Calculated elastic constant C13 and elastic constant C44 of crystals that contain arsenic

Here we collect the elastic constant C13 and elastic constant C44 of 9 crystals that contain arsenic. The values come from calculations with WC, run in SIESTA.

\begin{tabular}{lrrr}
\hline
crystal & structure & C13 (GPa) & C44 (GPa) \\
\hline
Li3As & P6\_3/mmc & 3.89 & 23.99 \\
Y2Be3As4 & P-6m2 & 32.10 & 24.30 \\
Al2SbAs & R3m & 33.13 & 29.83 \\
Mg3Pb2As2O2 & I4/mmm & 36.03 & 40.40 \\
MgHgSn2As4 & I-4 & 44.11 & 28.88 \\
MgGeAs2 & I-42d & 45.61 & 34.53 \\
AlInAs2 & I-42d & 50.46 & 43.18 \\
ZnSiAs2 & I-42d & 63.25 & 57.69 \\
NbAs & I4\_1md & 115.40 & 83.15 \\
\hline
\end{tabular}

The lowest elastic constant C44 belongs to Li3As (23.99 GPa). The highest belongs to NbAs (83.15 GPa). In most cases, a higher elastic constant C13 comes with a higher elastic constant C44. MgHgSn2As4 and Al2SbAs break the pattern. The elastic constant C13 is 44.11 GPa for MgHgSn2As4 and 33.13 GPa for Al2SbAs. The elastic constant C44 is 28.88 GPa for MgHgSn2As4 and 29.83 GPa for Al2SbAs, so that of MgHgSn2As4 is lower.